Calculations with PBEsol in VASP give the gap between filled and empty levels and outward shift of the neighbours of the 13 selenium vacancies in crystals that contain sulfur shown in the table.

```
crystal,crystal structure,defect,gap between filled and empty levels (eV),mean outward shift of neighbours (Å)
Pb4Se3S,P4/mmm,"Se vacancy (site 1 of 2), cell of 31 atoms",0.00,-0.10
Zn2SeS,R3m,"Se vacancy (site 2 of 2), cell of 31 atoms",1.22,-0.28
Pb3SeS2,P-3m1,"Se vacancy, cell of 23 atoms",0.00,-0.08
Pb5Se2S3,R-3m,"Se vacancy, cell of 29 atoms",0.16,-0.11
Pb5Se3S2,C2/m,"Se vacancy (site 2 of 2), cell of 29 atoms",0.12,-0.07
CdHgSeS,R3m,"Se vacancy, cell of 27 atoms",0.99,-0.38
Cd3Se2S,P3m1,"Se vacancy (site 4 of 4), cell of 35 atoms",0.85,-0.51
TaSeS,–,"Se vacancy, sheet, cell of 35 atoms",0.00,0.31
Sn4Se5S3,Cm,"Se vacancy (site 1 of 3), cell of 23 atoms",0.04,0.05
NbSeS,–,"Se vacancy, sheet, cell of 35 atoms",0.00,0.26
Al4TeSeS2,–,"Se vacancy, sheet, cell of 31 atoms",1.17,-0.26
Ga2In4Se5S,–,"Se vacancy (site 4 of 5), sheet, cell of 35 atoms",0.88,-0.26
Zn3SeS2,P3m1,"Se vacancy, cell of 23 atoms",1.24,-0.25
```

Of all entries, the Se vacancy in TaSeS has the largest outward shift of the neighbours (0.31 Å) and the Se vacancy in Cd3Se2S the smallest (-0.51 Å). In general, the larger the outward shift of the neighbours, the smaller the gap between filled and empty levels, although the trend is not strict. The trend does not hold for every pair. The Se vacancy in Zn3SeS2 has the larger outward shift of the neighbours (-0.25 Å against -0.51 Å), yet its gap between filled and empty levels is larger than that of the Se vacancy in Cd3Se2S (1.24 eV against 0.85 eV).